# Band gaps of crystals of space group P1

For 8 crystals of space group P1 we have calculated the band gaps with AM05, using VASP, and the results are collected in the following table. All crystal structures were first relaxed with a different method, namely r2SCAN, and then used in these calculations. One column stands apart: the mean atomic mass is fixed by the formula and is not a result of the calculations.

| crystal | mean atomic mass (u) | band gap (eV) |
|---|---|---|
| Sc7Ga5Ge6O30 | 32.9 | 3.40 |
| Na3AgGe2S6 | 42.9 | 1.57 |
| TiTaNbCN2 | 60.3 | 0.00 |
| SiGe | 50.4 | 0.00 |
| Cd5Hg3Te6SeS | 127.5 | 0.00 |
| Mg2Zn5CdO8 | 38.5 | 1.12 |
| KNaLi6Pb2O8 | 35.9 | 1.63 |
| NaAg3Ge2S6 | 57.0 | 1.00 |

On the whole, the mean atomic mass is lower where the band gap is larger. This is a tendency, not a strict law. Exceptions exist, and Na3AgGe2S6 and Mg2Zn5CdO8 provide one. Although Na3AgGe2S6 has the larger band gap of the two, 1.57 eV against 1.12 eV, its mean atomic mass of 42.9 u is higher than that of Mg2Zn5CdO8, 38.5 u. Among the 3 crystals that contain oxygen, the mean band gap is 2.05 eV. The remaining crystals have a mean of 0.51 eV.